Each row is one of 8 elemental crystals. The columns hold mean nearest-neighbour distance, c-axis Drude plasma energy and phonon-limited resistivity at 300 K. The values come from PBEsol calculations run in ABINIT 10.8.3.

```
crystal  mean nearest-neighbour distance (Å)  c-axis Drude plasma energy (eV)  resistivity from phonons at 300 K (μΩ cm)
Sc                                      3.17                             5.10                                         40
Zr                                      3.15                             4.49                                         52
Hf                                      3.10                             4.42                                         30
Li                                      3.06                             6.52                                         10
Ti                                      2.85                             4.03                                         47
Al                                      2.82                            13.24                                          3
Re                                      2.73                             8.85                                         12
Os                                      2.67                             9.51                                          7
```

A higher c-axis Drude plasma energy tends to go with a lower phonon-limited resistivity at 300 K. Compare Sc with Hf. The c-axis Drude plasma energy of Sc, 5.10 eV, is higher than the 4.42 eV of Hf. The phonon-limited resistivity at 300 K of Sc, 40 μΩ cm, is higher than the 30 μΩ cm of Hf. This goes against the tendency. The c-axis Drude plasma energy ranges from 4.03 eV for Ti to 13.24 eV for Al. Zr and Hf are close in c-axis Drude plasma energy (4.49 eV and 4.42 eV). They are far apart in phonon-limited resistivity at 300 K (52 μΩ cm and 30 μΩ cm).